## Lattice parameter c, volume per atom and Young's modulus for a set of crystals of space group I-4 that contain tellurium

Below are 6 crystals of space group I-4 that contain tellurium with their lattice parameter c, volume per atom and Young's modulus. Each value was calculated in GPAW 26.7.0 with r2SCAN.

```
crystal     c (Å)  volume per atom (Å³)  Young's modulus (GPa)
AlGaAg2Te4  12.10                  30.6                  48.02
GaCuHg2Te4  12.43                  31.1                  51.22
LiGaHg2Te4  12.83                  32.5                  37.76
GaAuHg2Te4  12.72                  32.7                  44.35
GaAgHg2Te4  12.83                  33.0                  41.40
In2CdTe4    12.54                  36.1                  36.50
```

The Young's modulus is highest for GaCuHg2Te4 and lowest for In2CdTe4. The values are 51.22 GPa and 36.50 GPa. In most cases, the Young's modulus is lower where the volume per atom is larger. This is a tendency, not a rule. Compare GaCuHg2Te4 and AlGaAg2Te4. GaCuHg2Te4 has the larger volume per atom, 31.1 Å³ against 30.6 Å³. But its Young's modulus is higher, 51.22 GPa against 48.02 GPa. Down the group, the Young's modulus shows no steady trend: GaCuHg2Te4 51.22 GPa, GaAgHg2Te4 41.40 GPa, GaAuHg2Te4 44.35 GPa.